## Table of lattice parameter a, longitudinal speed of sound and elastic constant C44: crystals with the fluorite structure

Below are lattice parameter a, longitudinal speed of sound and elastic constant C44 of 6 crystals with the fluorite structure, all computed with PET-OMAD-S in UPET.

| crystal | a (Å) | longitudinal speed of sound (km/s) | C44 (GPa) |
|---|---|---|---|
| CaF2 | 5.419 | 6.57 | 34.31 |
| CaH2 | 5.348 | 7.02 | 32.04 |
| TiAl2 | 6.149 | 5.44 | 17.14 |
| PdSn2 | 6.444 | 3.53 | 10.89 |
| PtGe2 | 5.997 | 3.65 | 9.11 |
| SrI2 | 7.902 | 2.69 | 3.59 |

The highest longitudinal speed of sound belongs to CaH2 (7.02 km/s), the lowest to SrI2 (2.69 km/s). As lattice parameter a rises, longitudinal speed of sound mostly falls. TiAl2 and PtGe2 break the pattern. The lattice parameter a of TiAl2 is larger (6.149 Å against 5.997 Å), but its longitudinal speed of sound is higher (5.44 km/s against 3.65 km/s).